This table holds calculated change in volume per atom, maximum atomic spin moment, distance to the site's neighbours and gap between filled and empty levels of 9 point defects in crystals that contain scandium. Method: r2SCAN, program: VASP.

```
crystal     crystal structure                      defect  change in volume (%)  max. spin moment of an atom (μB)  mean distance to neighbours (Å)  gap between filled and empty levels (eV)
Sc2Ti2O7                 C2/m                      25% Mg                -0.706                             0.149                           2.1387                                      0.00
LaScAl2O6                Imm2  Ge-doped, cell of 40 atoms                 0.638                             0.215                           1.8952                                      0.00
ScBO3                    R-3c                     8.33% N                 1.199                             0.573                           1.4393                                      1.78
ScIn3N4                    Pm                     6.25% C                 0.679                             0.272                           2.1984                                      0.14
ScAl2Ga3N6                 Cm                     5.56% C                 0.680                             0.390                           2.0310                                      1.30
ScBiO3                    R3c  Pb-doped, cell of 30 atoms                 3.335                             0.224                           2.3366                                      0.37
Sc2SiGeO7                  Cm                     4.76% N                 0.791                             0.580                           1.7278                                      1.54
Sc2Si2O7                 C2/m                    16.7% Pb                 2.465                             0.266                           2.3757                                      0.50
Y2ScIn3N6                  C2                     16.7% C                 2.069                             0.363                           2.4136                                      0.00
```

A larger maximum atomic spin moment is mostly found in crystals whose gap between filled and empty levels is larger. Compare Pb-doped ScBiO3 and Y2ScIn3N6 with 16.7% C: the gap between filled and empty levels is larger for Pb-doped ScBiO3 (0.37 eV, against 0.00 eV), but the maximum atomic spin moment is smaller (0.224 μB, against 0.363 μB).